We calculated the lattice parameter a and band gap of 11 crystals of space group I-42d that contain sulfur with LDA, using SIESTA 5.4.2, and list them in the following table.

| crystal | a (Å) | band gap (eV) |
|---|---|---|
| InAgS2 | 5.75 | 0.34 |
| SnS2 | 5.37 | 1.36 |
| NaAlS2 | 6.30 | 3.58 |
| AlAgS2 | 5.60 | 2.03 |
| MgCdS2 | 5.66 | 2.25 |
| RbInS2 | 7.36 | 1.78 |
| LiAlS2 | 5.49 | 3.20 |
| SiS2 | 5.21 | 2.30 |
| Mg2TeS | 6.02 | 2.52 |
| Al2CS | 4.99 | 1.53 |
| AlAuS2 | 5.53 | 1.05 |

Knowing the band gap of a crystal here says little about its lattice parameter a. RbInS2 has the largest lattice parameter a (7.36 Å) and Al2CS the smallest lattice parameter a (4.99 Å).